### Calculated minimum direct gap and effective electron mass of crystals of four elements

Values of minimum direct gap and effective electron mass were computed with mBJ in VASP 6.6.1 for 9 crystals of four elements. They are listed below. Before the calculations, the structures were relaxed using r2SCAN. Values of the mean atomic mass follow from the composition and were not obtained from the calculations.

```
crystal      structure  minimum direct gap (eV)  mean atomic mass (u)  electron mass (mₑ)
MgZnGa4O8        F-43m                      4.9                  35.5                 0.4
ZrSnPb2O6           Cm                      3.5                  72.0                 0.4
LaMgScO4          I4mm                      4.1                  38.9                 1.0
Rb2AgBiCl6       Fm-3m                      3.5                  70.0                 0.5
Ba2HgB2O6         R-3m                      3.4                  53.9                 0.5
CaLaScO4          I4mm                      3.6                  41.1                 2.8
Y3Ta2Al3O14         C2                      4.6                  42.4                 2.1
Y2GaInS6         P-6m2                      1.5                  55.5                 0.3
ZrSnPb2Se6          Cm                      1.4                 109.8                 0.7
```

There is a tendency for the mean atomic mass to be lower in crystals whose minimum direct gap is larger. The trend is broken by ZrSnPb2O6 and Y2GaInS6. With 3.5 eV, ZrSnPb2O6 has a larger minimum direct gap than Y2GaInS6 with 1.5 eV, but the mean atomic mass of ZrSnPb2O6 (72.0 u) is higher than that of Y2GaInS6 (55.5 u).

The 6 crystals that contain oxygen have a mean minimum direct gap of 4.0 eV. For the others, the mean is 2.1 eV. The minimum direct gap ranges from 1.4 eV for ZrSnPb2Se6 to 4.9 eV for MgZnGa4O8.